## Values of formation energy, density of states near the Fermi level and mean nearest-neighbour distance across crystals that contain titanium

We ran PBEsol calculations in the unnamed code on 17 crystals that contain titanium and collected their formation energy, density of states near the Fermi level and mean nearest-neighbour distance in the table below.

| crystal | formation energy (eV/atom) | DOS within 0.2 eV of the Fermi level (states/eV per atom) | mean nearest-neighbour distance (Å) |
|---|---|---|---|
| TiPt (P2_1/m) | -0.9546 | 0.9 | 2.677 |
| Ti3Zn2W (P4/mmm) | -0.1732 | 0.8 | 2.696 |
| TiSi (rock salt) | -0.4907 | 0.3 | 2.519 |
| Ti2Ta (Cmcm) | 0.0898 | 1.3 | 2.749 |
| TiWSi2 (P-6m2) | -0.3540 | 0.4 | 2.577 |
| LiTiO2 (R-3m) | -2.7097 | 0.4 | 2.053 |
| LaTiPb4 (P6/mmm) | -0.0162 | 0.9 | 3.180 |
| TiAl5Ir (P4/mmm) | -0.5325 | 0.4 | 2.580 |
| HfTi4N5 (R-3m) | -1.8937 | 0.4 | 2.126 |
| Ti3Al2RuN2 (P3m1) | -0.9269 | 0.6 | 2.229 |
| TiP (NiAs type) | -1.2224 | 0.7 | 2.486 |
| TiAl4Cu (I4/mmm) | -0.0088 | 0.9 | 2.621 |
| Zr2Ti3 (Cm) | 0.0439 | 1.2 | 2.875 |
| TiTa2NbN4 (I-4m2) | -1.3216 | 0.4 | 2.155 |
| TiAl (R-3m) | -0.1909 | 1.1 | 2.843 |
| TiCr2S4 (C2/m) | -0.9738 | 0.5 | 2.358 |
| TiTa2C3 (I4/mmm) | -0.8148 | 0.3 | 2.162 |

The mean nearest-neighbour distance ranges from 2.053 Å for LiTiO2 up to 3.180 Å for LaTiPb4. If you sort by mean nearest-neighbour distance, you will see the formation energy climb along with it for most of the crystals, though not for every one. For TiPt and TiSi the rule breaks down. The mean nearest-neighbour distance is 2.677 Å for TiPt and 2.519 Å for TiSi, while the formation energy is -0.9546 eV/atom for TiPt and -0.4907 eV/atom for TiSi, so the formation energy of TiPt is lower.